# Calculated band gap and mean nearest-neighbour distance for crystals of space group C2/m

The table below lists the band gap and mean nearest-neighbour distance of 9 crystals of space group C2/m, calculated with HISS in the unnamed code.

| crystal | band gap (eV) | mean nearest-neighbour distance (Å) |
|---|---|---|
| Ti2NiS4 | 0.0 | 2.3329 |
| CoRu5Sn6 | 0.0 | 2.6580 |
| AlGa2Cu3O6 | 3.8 | 1.8755 |
| TaIr5 | 0.0 | 2.7000 |
| MnRu5Sn6 | 0.0 | 2.6770 |
| AlGa2Ag3O6 | 3.2 | 1.9733 |
| LaYO3 | 6.2 | 2.2929 |
| Y2C3N6 | 4.1 | 1.4128 |
| AlGa2Au3O6 | 2.1 | 1.9713 |

Down the series AlGa2Cu3O6 3.8 eV, AlGa2Ag3O6 3.2 eV, AlGa2Au3O6 2.1 eV, only one element changed, and the band gap went down with each step. As a rule, where the mean nearest-neighbour distance was larger, the band gap was smaller. The trend did not hold for LaYO3 compared with AlGa2Cu3O6. Although LaYO3 had the larger mean nearest-neighbour distance (2.2929 Å versus 1.8755 Å), its band gap (6.2 eV) was larger than that of AlGa2Cu3O6 (3.8 eV).